A survey of crystals that contain gallium: computed minimum direct gaps

For 11 crystals that contain gallium, the minimum direct gaps listed in the table are results of calculations carried out with CP2K at the LDA level. The crystal structures used here had previously been relaxed with PBEsol. Mean atomic masses are included for reference and follow from the formulas rather than from any calculation.

| crystal | structure | minimum direct gap (eV) | mean atomic mass (u) |
|---|---|---|---|
| Ga3As2P | P3m1 | 0.6 | 65 |
| Ga3Fe | P4_2/mnm | 0.6 | 66 |
| GaInN2 | Cm | 0.6 | 53 |
| GaIn2N3 | P-3m1 | 0.6 | 57 |
| AlGa3As3P | R3m | 0.8 | 61 |
| Zn2GaAgO4 | P2/m | 0.9 | 47 |
| Ga2InN3 | Cmc2_1 | 1.0 | 49 |
| Al2GaP3 | C222 | 1.5 | 36 |
| MgGa4CdO8 | F-43m | 2.2 | 39 |
| Ga3AlN4 | Pmm2 | 2.3 | 37 |
| LaGaO3 | cubic perovskite | 3.4 | 51 |

In most of these crystals a larger minimum direct gap is matched by a lower mean atomic mass, although this holds as a tendency rather than a rule. A counterexample is provided by LaGaO3, whose minimum direct gap is larger than that of Al2GaP3 (3.4 eV against 1.5 eV) while its mean atomic mass is higher (51 u against 36 u).